Crystals that contain copper compared by density of states near the Fermi level, density and mean nearest-neighbour distance

For 9 crystals that contain copper, the table gives density of states near the Fermi level, density and mean nearest-neighbour distance as calculated with r2SCAN+D3(BJ) in the unnamed plane-wave code.

| crystal | structure | DOS within 0.2 eV of the Fermi level (states/eV per atom) | density (g/cm³) | mean nearest-neighbour distance (Å) |
|---|---|---|---|---|
| Cu2AgAu | I4/mmm | 0.3 | 12.69 | 2.66 |
| Cu3Sn | Pmmn | 0.3 | 9.37 | 2.59 |
| Ta2Al5Cu | P4/mmm | 0.5 | 7.64 | 2.68 |
| Nb2CuRu | Cmmm | 0.8 | 9.64 | 2.74 |
| Cu2PS4 | I-42m | 0.9 | 3.62 | 2.11 |
| CuRuMo2 | Cmmm | 0.6 | 10.66 | 2.66 |
| Ti2CuRu | P4/mmm | 0.9 | 7.68 | 2.63 |
| Al2Cu | I4/mcm | 0.3 | 4.61 | 2.49 |
| Sr2Cu3O5 | Cmmm | 0.3 | 5.72 | 2.04 |

- As a rule, a higher density goes with a larger mean nearest-neighbour distance in this table.
- Cu2AgAu runs against this: its density is higher than that of Nb2CuRu (12.69 g/cm³ against 9.64 g/cm³), yet its mean nearest-neighbour distance, 2.66 Å, is smaller than the 2.74 Å of Nb2CuRu.
- Looking at the mean nearest-neighbour distance alone, the range runs from 2.04 Å for Sr2Cu3O5 to 2.74 Å for Nb2CuRu.